Using MACE 0.3.16 at the MACE-MPA-0 level, we obtain the bulk modulus, maximum zone-centre phonon frequency without LO shift, mean nearest-neighbour distance and Young's modulus of 12 crystals that contain arsenic, listed in the table.

| crystal | structure | bulk modulus (GPa) | max. phonon at Γ, no LO shift (cm⁻¹) | mean nearest-neighbour distance (Å) | Young's modulus (GPa) |
|---|---|---|---|---|---|
| Mg4As2O9 | P-3 | 140.22 | 717 | 1.90 | 136 |
| Al2AsP | R-3m | 93.43 | 286 | 2.56 | 112 |
| Al5As4P | Cm | 86.87 | 393 | 2.44 | 96 |
| ZnBeSi2As4 | I-42m | 76.21 | 496 | 2.32 | 96 |
| Al4As2PN | R3m | 85.52 | 645 | 2.24 | 73 |
| Li2PbAsN | P4/mmm | 59.11 | 491 | 2.31 | 71 |
| In4BAsP4 | Imm2 | 72.83 | 424 | 2.46 | 63 |
| In5As4P | Cm | 56.12 | 298 | 2.64 | 59 |
| Zn3AsP | Pmm2 | 64.88 | 265 | 2.50 | 58 |
| GaIn2SbAs2 | I-4m2 | 48.62 | 215 | 2.64 | 55 |
| ZnBePb2As4 | I-42m | 59.00 | 479 | 2.43 | 53 |
| MgSnAsP | R3m | 47.04 | 363 | 2.52 | 38 |

The maximum zone-centre phonon frequency without LO shift spans from 215 cm⁻¹ for GaIn2SbAs2 to 717 cm⁻¹ for Mg4As2O9. The mean nearest-neighbour distance and the maximum zone-centre phonon frequency without LO shift tend to run in opposite directions: where the mean nearest-neighbour distance is larger, the maximum zone-centre phonon frequency without LO shift is usually lower. A case that does not fit is the comparison of In5As4P (mean nearest-neighbour distance 2.64 Å, maximum zone-centre phonon frequency without LO shift 298 cm⁻¹) with Zn3AsP (mean nearest-neighbour distance 2.50 Å, maximum zone-centre phonon frequency without LO shift 265 cm⁻¹), where the larger mean nearest-neighbour distance is accompanied by a higher maximum zone-centre phonon frequency without LO shift.